How crystals that contain beryllium compare in mean nearest-neighbour distance and density

Using UPET and PET-MAD-S 1.6, we calculated the mean nearest-neighbour distance and density for 10 crystals that contain beryllium, and the table shows the results. One property here is not a result of the calculations at all: the mean atomic mass follows from the formula alone.

| crystal | structure | mean nearest-neighbour distance (Å) | density (g/cm³) | mean atomic mass (u) |
|---|---|---|---|---|
| TaBe2 | cubic Laves | 2.4276 | 9.66 | 66.32 |
| Zn3Be2Te4Se | Imm2 | 2.5054 | 5.35 | 80.35 |
| ZnBeCd2Se4 | Pm | 2.3986 | 5.29 | 76.89 |
| BeCdGe2As4 | I-4 | 2.3733 | 5.22 | 70.80 |
| ZnBeO2 | P3m1 | 1.7149 | 4.78 | 26.60 |
| LiBeSb | P6_3mc | 2.5518 | 4.52 | 45.90 |
| CaBe2Ge2 | P4/nmm | 2.4831 | 4.26 | 40.67 |
| ZrBe5 | P6/mmm | 2.2504 | 3.64 | 22.71 |
| CsBe2BO3F2 | R32 | 1.6198 | 3.37 | 27.53 |
| MgBeC4 | Cmmm | 1.4932 | 1.97 | 13.56 |

No crystal in the table exceeds the density of TaBe2, at 9.66 g/cm³, and none falls below that of MgBeC4, at 1.97 g/cm³. There is a clear tendency here for a higher mean atomic mass to come with a higher density.

Not every crystal fits. ZnBeCd2Se4 has a mean atomic mass of 76.89 u and TaBe2 one of 66.32 u, so the mean atomic mass of ZnBeCd2Se4 is higher. Yet the density of ZnBeCd2Se4 is lower: 5.29 g/cm³ against 9.66 g/cm³. The roomier packing of ZnBeCd2Se4 settles the comparison with TaBe2. Its volume per atom is 24.1 Å³, while that of TaBe2 is 11.4 Å³. Because density equals mean atomic mass over volume per atom, this outweighs the heavier atoms of ZnBeCd2Se4, and ZnBeCd2Se4 is the less dense crystal.